## Formation energy, Poisson's ratio, band gap and longitudinal speed of sound, computed for crystals that contain germanium

Below you'll find the formation energy, Poisson's ratio, band gap and longitudinal speed of sound of 6 crystals that contain germanium. Everything was calculated in VASP 6.6.1 at the r2SCAN level.

| crystal | structure | formation energy (eV/atom) | Poisson's ratio | band gap (eV) | longitudinal speed of sound (km/s) |
|---|---|---|---|---|---|
| BaGeF6 | R-3m | -3.3777 | 0.30 | 6.91 | 4.51 |
| MgGeP2 | I-42d | -0.4001 | 0.29 | 1.74 | 6.33 |
| Si3Ge5 | P-43m | 0.0127 | 0.21 | 0.63 | 6.28 |
| Ca6SiGeO2 | P4/mmm | -1.6939 | 0.17 | 0.21 | 6.86 |
| GeSn | wurtzite | 0.0480 | 0.24 | 0.00 | 4.28 |
| GeSn | P-3m1 | 0.0371 | 0.28 | 0.00 | 3.97 |

Crystals with a larger band gap mostly have a lower formation energy. One exception is MgGeP2 against Ca6SiGeO2: MgGeP2 has the larger band gap (1.74 eV versus 0.21 eV), but its formation energy is higher, -0.4001 eV/atom versus -1.6939 eV/atom.